I used UPET 0.3.1 with PET-MAD-S 1.6 to calculate the distance to the site's neighbours and change in volume per atom of the 14 point defects in crystals that contain molybdenum in this table.

```
crystal     crystal structure                                             defect  mean distance to neighbours (Å)  change in volume (%)
Zr2Mo2SiC3             P6_3mc                                             25% Sc                             2.33                -0.574
Nb2AlMo2C3           P6_3/mmc                                              25% W                             2.10                -0.034
GaMo2C               P6_3/mmc   25% B, −0.75% biaxial strain in the (0001) plane                             2.13                 0.187
Al3Ru4Mo               I4/mmm                         Ir-doped, cell of 32 atoms                             2.63                 0.204
TaMoN2               P6_3/mmc                          O-doped, cell of 32 atoms                             2.29                 0.415
NbWMo                    P3m1                                             25% Ag                             2.83                 0.621
WMo                      Cmmm                                           12.5% Nb                             2.76                 0.623
W4MoN5                  P-6m2                          B-doped, cell of 40 atoms                             2.21                 0.624
GaMoAs                   Fmm2  11.1% Sb, +0.8% biaxial strain in the (110) plane                             2.94                 0.798
MoSiGe                   I4mm                         Nb-doped, cell of 27 atoms                             2.68                 0.923
WMoO6                    Cmcm                         Nb-doped, cell of 32 atoms                             1.92                 1.024
TaWMoN3                  P3m1                         Zr-doped, cell of 24 atoms                             2.25                 1.431
AlMo3C2N2               P-3m1                                              25% O                             2.20                 1.831
NbMoGe4                Pmc2_1                                           12.5% Sn                             2.91                 3.599
```

Set side by side, the distances to the site's neighbours and changes in volume per atom of these crystals show no clear pattern. Averaged over the 4 crystals that contain carbon, the distance to the site's neighbours is 2.19 Å. For the rest it is 2.54 Å.